**Minimum direct gap and formation energy in a set of crystals that contain sulfur**

The following table contains calculated values: the minimum direct gap and formation energy of 9 crystals that contain sulfur, obtained with revPBE in SIESTA. Calculations such as these say nothing about whether each crystal can be made, and some of the crystals exist only on paper.

```
crystal     structure  minimum direct gap (eV)  formation energy (eV/atom)
ZrP2S6           Fdd2                     2.06                     -0.7509
CdBiS2Br         C2/m                     1.73                     -0.5987
Zr2SN2           Immm                     1.63                     -1.7127
Mg6TeS5          P3m1                     1.42                     -1.3066
RuS2             Pnnm                     1.35                     -0.5117
Cd4Pb2TeS5       P3m1                     1.22                     -0.5495
PbS            P6_3mc                     1.06                     -0.5351
Zn2SeS          P-6m2                     0.95                     -0.5396
Cd5Te2Se2S        R3m                     0.19                     -0.5207
```

On the whole, the crystals with the larger minimum direct gap are those with the lower formation energy. RuS2 and Zn2SeS form an exception: with minimum direct gap values of 1.35 eV and 0.95 eV, the formation energy of RuS2 (-0.5117 eV/atom) is higher than that of Zn2SeS (-0.5396 eV/atom).